This table contains 9 films that contain nitrogen. For each, the minimum direct gap, electron affinity, surface energy and ionisation energy were calculated with PBEsol in ABINIT.

\begin{tabular}{lrrrrrr}
\hline
crystal & crystal structure & film & minimum direct gap (eV) & electron affinity (eV) & surface energy (J/m²) & ionisation energy (eV) \\
\hline
AlN(001) & rock salt & 22.2 Å & 3.4 & 1.37 & 1.58 & 4.74 \\
Li3N(10-10) & P6/mmm & 9.4 Å & 1.1 & 1.94 & 0.57 & 2.85 \\
YSc2In2N5(010) & Immm & 7.0 Å & 1.3 & 2.62 & 1.04 & 3.93 \\
AlBN2(010) & Cm & 8.2 Å & 2.1 & 2.78 & 1.54 & 4.82 \\
GaAlN2(11-20) & P3m1 & 9.4 Å & 2.3 & 3.54 & 2.15 & 5.88 \\
ScInN2(001) & I4\_1/amd & 6.8 Å & 0.7 & 3.74 & 1.10 & 3.91 \\
Si3N4(0001) & P6\_3/m & 7.3 Å & 1.9 & 3.91 & 2.91 & 5.82 \\
InAlN2(11-20) & P3m1 & 5.0 Å & 0.7 & 4.54 & 1.66 & 5.24 \\
Ge2SiN4(010) & P2\_1/m & 4.6 Å & 0.6 & 5.53 & 2.48 & 6.06 \\
\hline
\end{tabular}

The minimum direct gap and the electron affinity tend to move in opposite directions: where the minimum direct gap is larger, the electron affinity is mostly smaller. GaAlN2(11-20) and Li3N(10-10) depart from this tendency. The minimum direct gap of GaAlN2(11-20) is larger (2.3 eV against 1.1 eV), but its electron affinity is larger (3.54 eV against 1.94 eV).